Below are 11 crystals of space group P-4m2 that contain tellurium. For each, the volume per atom, maximum zone-centre phonon frequency without LO shift and band gap are given. The values come from PBEsol calculations in VASP.

```
crystal,volume per atom (Å³),"max. phonon at Γ, no LO shift (cm⁻¹)",band gap (eV)
Zn4TeS3,21.2,313.55,1.060
Ca4Te3Se,35.5,232.39,2.286
NaAgHgTe2,29.5,199.05,0.000
ZnSnTe2,35.1,159.75,0.000
Cd3HgTe4,34.3,155.01,0.240
Mg2TeS,27.5,303.94,1.589
Ga3CuP2Te2,23.3,339.43,0.283
CdPbTe2,40.1,132.82,0.492
Hg2TeSe,31.7,149.20,0.000
Al3CuAs2Te2,24.9,369.69,0.752
Mg2TeSe,29.6,292.80,1.882
```

The volume per atom ranges from 21.2 Å³ for Zn4TeS3 to 40.1 Å³ for CdPbTe2. As a rule, the maximum zone-centre phonon frequency without LO shift is lower where the volume per atom is larger. The rule is not strict. Compare Ca4Te3Se and Hg2TeSe. The volume per atom of Ca4Te3Se is larger: 35.5 Å³ against 31.7 Å³. But its maximum zone-centre phonon frequency without LO shift is higher: 232.39 cm⁻¹ against 149.20 cm⁻¹.